# Computed density, formation energy and volume per atom, crystals of space group P4/mmm

Calculations with PBE in VASP 6.6.1 gave the density, formation energy and volume per atom of the 9 crystals of space group P4/mmm in this table. The mean atomic mass is not a calculated result. It follows from the formula.

```
crystal,mean atomic mass (u),density (g/cm³),formation energy (eV/atom),volume per atom (Å³)
AgSbTe2,121.21,7.0,-0.0311,28.64
NaSrGa6,66.12,5.1,-0.1067,21.56
Pt5SnPb,185.90,16.6,-0.1912,18.62
Ba2TlCuO5,69.18,7.2,-1.4934,16.04
CoIrSi4,60.58,7.1,-0.4745,14.16
LaTi2AuO6,52.76,7.3,-2.5875,12.03
Ta3NbC4,85.47,12.6,-0.6398,11.24
LiInO2,38.44,6.0,-1.3538,10.62
Sc2TiAlO6,26.08,4.1,-2.7847,10.60
```

At 28.64 Å³, the volume per atom of AgSbTe2 is the largest. At 10.60 Å³, that of Sc2TiAlO6 is the smallest. As a tendency, the volume per atom is larger where the formation energy is higher. Ta3NbC4 and Ba2TlCuO5 go against it. Although the formation energy of Ta3NbC4 (-0.6398 eV/atom) is higher than that of Ba2TlCuO5 (-1.4934 eV/atom), its volume per atom (11.24 Å³) is smaller than the 16.04 Å³ of Ba2TlCuO5. Likewise, LiInO2 has a higher formation energy than LaTi2AuO6, -1.3538 eV/atom compared with -2.5875 eV/atom, and still its volume per atom is smaller, 10.62 Å³ compared with 12.03 Å³. Split the table: 4 crystals contain oxygen, with a mean volume per atom of 12.32 Å³. The others average 18.84 Å³.